# Maximum shift of a host atom and defect formation energy for a set of point defects in crystals that contain sulfur

Each row holds one of 8 point defects in crystals that contain sulfur, together with its maximum shift of a host atom and defect formation energy. The values come from PET-OMat-S+D3(BJ) calculations run in UPET 0.3.1.

```
crystal,crystal structure,defect,max. shift of a host atom (Å),defect formation energy (eV)
Ga4SeS3,P3m1,"Ga-on-Se antisite, cell of 32 atoms",0.222,2.91
Ga4Te2SeS,P3m1,"Te vacancy (site 1 of 2), cell of 31 atoms",0.410,2.02
SnS2,CdI2 type,"Sn vacancy, −1.2% biaxial strain in the (0001) plane, cell of 26 atoms",0.774,2.89
WMoSe3S,P3m1,"Mo vacancy, −2% biaxial strain in the (0001) plane, cell of 23 atoms",0.071,4.67
TiS2,Fd-3m,"S interstitial, cell of 25 atoms",1.039,1.20
AgHgAsS3,Cc,"Hg vacancy, cell of 35 atoms",0.303,1.50
Sb2TeSeS,R3m,"Te-on-S antisite, cell of 35 atoms",0.164,0.76
W3MoSe4S4,Pmm2,"Se-on-S antisite (site 1 of 2), cell of 24 atoms",0.027,0.55
```

At the top end of the maximum shift of a host atom range stands the S interstitial in TiS2 with 1.039 Å. The bottom end is the Se-on-S antisite in W3MoSe4S4 with 0.027 Å. As far as this table goes, maximum shift of a host atom does not follow defect formation energy in any clear way. All defects are taken as neutral. Their energies refer to exchange of atoms with the pure elements.